## Crystals that contain gallium compared by mean nearest-neighbour distance and formation energy

Below are mean nearest-neighbour distance and formation energy of 15 crystals that contain gallium, calculated with PET-MAD-S 1.6 using UPET. Mean atomic mass comes straight from the formula, not from the calculations.

| crystal | structure | mean nearest-neighbour distance (Å) | formation energy (eV/atom) | mean atomic mass (u) |
|---|---|---|---|---|
| GaB4P2N3 | R3m | 1.672 | -0.400 | 21.69 |
| GaAl3N4 | P3m1 | 1.900 | -1.401 | 25.84 |
| Al3Ga4P7 | R3m | 2.362 | -0.615 | 41.19 |
| YGaN2 | Cm | 2.012 | -1.096 | 46.66 |
| ZnGa2S4 | P1 | 2.272 | -0.907 | 47.58 |
| Ga3InP4 | P3m1 | 2.392 | -0.448 | 55.99 |
| AlGaTeS2 | P4_3 | 2.344 | -0.900 | 57.69 |
| Zn3AlGa4 | Imm2 | 2.441 | 0.054 | 62.75 |
| Ga3Sb3As2N4 | P3m1 | 2.198 | 0.281 | 65.03 |
| Ga4SbAsP2 | Cm | 2.409 | -0.378 | 67.19 |
| HfZn3AlGa2 | P1 | 2.753 | -0.166 | 77.29 |
| Ga4SbAs3 | P3m1 | 2.479 | -0.357 | 78.18 |
| Ga4Ru3 | C2/m | 2.522 | -0.043 | 83.16 |
| AlGaIn2SbAs3 | Pmm2 | 2.548 | -0.375 | 84.11 |
| Ga2TeSe | Pbcm | 2.691 | -0.355 | 86.50 |

The highest formation energy belongs to Ga3Sb3As2N4 (0.281 eV/atom) and the lowest to GaAl3N4 (-1.401 eV/atom). Crystals with a higher formation energy mostly have a higher mean atomic mass too.

An exception: Zn3AlGa4 has a higher formation energy than AlGaIn2SbAs3 (0.054 eV/atom, -0.375 eV/atom), and still its mean atomic mass is lower (62.75 u, 84.11 u). A further case is GaB4P2N3, whose formation energy of -0.400 eV/atom is higher than the -0.907 eV/atom of ZnGa2S4, even though its mean atomic mass of 21.69 u is lower than the 47.58 u of ZnGa2S4.